Listed here are the maximum shift of a host atom and outward shift of the neighbours of 6 palladium vacancies in crystals that contain palladium. Each value was computed with PET-OMAD-S in UPET.

```
crystal	crystal structure	defect	max. shift of a host atom (Å)	mean outward shift of neighbours (Å)
CuPd3	I4/mmm	Pd vacancy (site 1 of 2), cell of 31 atoms	0.076	-0.04
PdSe2	Pa-3	Pd vacancy, cell of 23 atoms	0.082	0.03
Pd	P6_3/mmc	Pd vacancy (site 1 of 2), cell of 35 atoms	0.042	-0.04
PdPtGe	P-62m	Pd vacancy, cell of 26 atoms	0.137	0.00
PdPtSiGe	Pmn2_1	Pd vacancy, cell of 31 atoms	0.232	-0.09
AuPd	R-3m	Pd vacancy, cell of 31 atoms	0.045	-0.03
```

The Pd vacancy in PdPtSiGe has the largest maximum shift of a host atom in the table, 0.232 Å. The Pd vacancy in Pd has the smallest maximum shift of a host atom, 0.042 Å. Sorting these crystals by outward shift of the neighbours gives no clear order in maximum shift of a host atom.